Formation energy and density of crystals that contain nitrogen, computed values

Listed here are 13 crystals that contain nitrogen together with their formation energy and density, which were computed with revPBE using Quantum ESPRESSO.

| crystal | structure | formation energy (eV/atom) | density (g/cm³) |
|---|---|---|---|
| B2AsN | P-4m2 | 0.1864 | 4.7 |
| NbWCN | P3m1 | -0.3289 | 11.5 |
| NbMoCN | P3m1 | -0.3675 | 8.2 |
| MgSiN2 | R-3m | -0.7370 | 3.8 |
| TiNbCN | P3m1 | -0.7460 | 6.3 |
| Al5InN6 | R32 | -0.8139 | 4.2 |
| MgSiN2 | I-42d | -1.0135 | 3.1 |
| Hf2NbC2N | P3m1 | -1.0373 | 11.2 |
| MgSiN2 | Pna2_1 | -1.0435 | 3.0 |
| Hf2TiC2N | P3m1 | -1.1691 | 10.5 |
| ScAl5N6 | R32 | -1.1907 | 3.4 |
| HfN | rock salt | -1.5465 | 13.5 |
| ZrN | rock salt | -1.6078 | 7.1 |

Of all the crystals in the table, HfN shows the highest density (13.5 g/cm³) and MgSiN2 (Pna2_1) the lowest (3.0 g/cm³). The values give no clear sign that the density depends on the formation energy here. Among the 3 crystals that contain hafnium, the density averages 11.7 g/cm³, whereas the others give a mean of 5.5 g/cm³.